Electron affinity, ionisation energy and minimum direct gap of single layers

Here we have 6 single layers, and for each of them the electron affinity, ionisation energy and minimum direct gap as calculated with LDA. The calculations were run in CP2K. For the structures themselves we relied on a previous relaxation with PBE.

```
crystal      electron affinity (eV)  ionisation energy (eV)  minimum direct gap (eV)
MgSnP2S6                      4.159                   6.003                    2.299
GaCl3                         4.487                   8.113                    3.635
InCl3                         4.844                   8.351                    3.540
AlCl3                         2.760                   8.106                    5.346
BiSb3Te4Se2                   4.763                   5.380                    0.962
GeBiSbTe4                     4.421                   5.266                    0.966
```

On the whole, crystals with a larger minimum direct gap also have a higher ionisation energy, though the pattern is not without exceptions. One exception is AlCl3 compared with InCl3. Although the minimum direct gap of AlCl3 is larger, at 5.346 eV against 3.540 eV, its ionisation energy of 8.106 eV is lower than the 8.351 eV of InCl3.